## Table of formation energy, band gap and volume per atom for crystals of space group R-3m that contain oxygen

This table gives calculated values of the formation energy, band gap and volume per atom for 8 crystals of space group R-3m that contain oxygen, obtained with PBEsol in VASP.

| crystal | formation energy (eV/atom) | band gap (eV) | volume per atom (Å³) |
|---|---|---|---|
| SrEu2P2O8 | -2.96 | 0.812 | 12.5 |
| Mg4ZnO5 | -2.54 | 3.372 | 9.4 |
| CaLaPO | -2.10 | 1.860 | 22.1 |
| Rb2ZnSeSO6 | -1.50 | 3.798 | 15.2 |
| ScAl2GeNO | -1.40 | 0.000 | 13.8 |
| CaNi4O8 | -1.22 | 0.000 | 11.7 |
| Ni3Pb2O2 | -0.44 | 0.000 | 15.7 |
| AuPO2 | -0.37 | 0.000 | 12.8 |

Crystals with a larger band gap tend to have a lower formation energy. Compare Rb2ZnSeSO6 (band gap 3.798 eV, formation energy -1.50 eV/atom) with SrEu2P2O8 (band gap 0.812 eV, formation energy -2.96 eV/atom). The band gap is larger for Rb2ZnSeSO6, but the formation energy is higher, contrary to the tendency.